We compute the product of resistivity and mean free path, maximum zone-centre phonon frequency without LO shift and Drude plasma energy of 11 crystals of space group P-3m1 that contain molybdenum with PBEsol, using VASP, and collect the results in the table. We derive the mean atomic mass from the formula, not from the calculations.

| crystal | resistivity × mean free path (×10⁻¹⁶ Ω m²) | mean atomic mass (u) | max. phonon at Γ, no LO shift (cm⁻¹) | Drude plasma energy (eV) |
|---|---|---|---|---|
| Nb2Mo | 5.628 | 94 | 210.8 | 8.19 |
| NiMo2 | 5.907 | 84 | 236.4 | 6.78 |
| RuMo | 6.365 | 99 | 237.2 | 6.63 |
| Ti3Cu2Mo | 10.030 | 61 | 249.5 | 3.79 |
| Ti3MoGe2 | 13.116 | 64 | 306.2 | 3.38 |
| Ti3Al2Mo | 40.228 | 49 | 374.5 | 1.59 |
| Ti3MoSi2 | 12.841 | 49 | 392.9 | 3.39 |
| TaMoC2 | 8.912 | 75 | 665.9 | 4.98 |
| VMoC2 | 7.279 | 43 | 691.3 | 5.04 |
| TaMo2C2N | 7.786 | 68 | 693.4 | 6.00 |
| CrMoC2 | 10.693 | 43 | 732.5 | 4.17 |

At 732.5 cm⁻¹, the maximum zone-centre phonon frequency without LO shift of CrMoC2 exceeds that of every other crystal here, and at 210.8 cm⁻¹, the maximum zone-centre phonon frequency without LO shift of Nb2Mo falls below all the rest. Where the mean atomic mass is higher, the maximum zone-centre phonon frequency without LO shift is usually lower. One exception involves TaMo2C2N and Ti3Al2Mo. The mean atomic mass of TaMo2C2N is higher (68 u against 49 u), but its maximum zone-centre phonon frequency without LO shift is higher (693.4 cm⁻¹ against 374.5 cm⁻¹).